### Table of band gap, electron affinity and mean nearest-neighbour distance: films that contain sulfur

Using VASP, the band gap, electron affinity and mean nearest-neighbour distance of 10 films that contain sulfur were calculated with PBE. The results are set out in the table below.

| crystal | crystal structure | film | band gap (eV) | electron affinity (eV) | mean nearest-neighbour distance (Å) |
|---|---|---|---|---|---|
| Sb4Te3S3(010) | C2/m | 4.1 Å | 1.6 | 3.618 | 2.57 |
| InAgS2(110) | I-42d | 6.3 Å | 1.5 | 4.377 | 2.45 |
| CdS(11-20) | – | 8 Å, S at the surface | 1.8 | 4.285 | 2.51 |
| BeCd2Se2S(010) | Imm2 | 6.1 Å | 1.3 | 3.838 | 2.36 |
| Pb2SeS(110) | P4/mmm | 9.0 Å | 0.8 | 3.680 | 2.94 |
| Zn2SeS(11-20) | P3m1 | 3.9 Å | 2.9 | 3.255 | 2.30 |
| Zn3TeSeS(11-20) | P3m1 | 6.1 Å | 1.9 | 3.704 | 2.40 |
| ZnCdSeS(11-20) | P3m1 | 6.1 Å | 2.0 | 3.943 | 2.41 |
| BiSI(010) | Pnma | 8.3 Å | 2.1 | 3.823 | 2.71 |
| Pb3TeSeS(11-20) | P3m1 | 8.9 Å | 1.2 | 3.550 | 2.86 |

The largest electron affinity in the table belongs to InAgS2(110), at 4.377 eV, and the smallest to Zn2SeS(11-20), at 3.255 eV. In this table, electron affinity and mean nearest-neighbour distance show no clear relation to each other.